### Mean nearest-neighbour distance, formation energy and density of crystals that contain zinc

For 9 crystals that contain zinc, the mean nearest-neighbour distance, formation energy and density were calculated with SevenNet-0 in SevenNet and are given in the table. The mean atomic mass is fixed by the formula of each crystal.

```
crystal               mean nearest-neighbour distance (Å)  formation energy (eV/atom)  mean atomic mass (u)  density (g/cm³)
MgZnO2 (R3m)                                        1.997                     -2.0601                    30            4.093
MgZnIN (R3m)                                        2.402                     -0.3088                    58            5.316
SrZn2N2 (P-3m1)                                     2.268                     -0.3037                    49            5.916
Zn2Sn2TeSe3 (P4/mmm)                                2.879                     -0.3358                    92            6.158
Mg2Zn3Cd3O8 (P3m1)                                  2.032                     -1.5692                    44            5.261
Zn3CdO4 (P3m1)                                      2.020                     -1.3289                    47            5.739
MgZn3O4 (Cm)                                        1.996                     -1.7727                    36            4.775
ZnCu (Pmma)                                         2.586                     -0.0932                    64            8.257
MgZn2O3 (Pmm2)                                      1.998                     -1.8605                    34            4.537
```

In general, the density is higher where the mean atomic mass is higher. MgZnIN and SrZn2N2 are one exception to this tendency: MgZnIN has the higher mean atomic mass (58 u against 49 u), yet its density is lower (5.316 g/cm³ against 5.916 g/cm³). The mean atomic mass of MgZnIN is higher than that of SrZn2N2. Even so, MgZnIN has the lower density. The reason is the volume per atom, which is 18.01 Å³ for MgZnIN and 13.83 Å³ for SrZn2N2. This difference in volume outweighs the difference in mass. For the 5 crystals that contain magnesium, the mean density is 4.796 g/cm³, against 6.518 g/cm³ for the rest. Among these crystals, the density is highest for ZnCu (8.257 g/cm³) and lowest for MgZnO2 (4.093 g/cm³).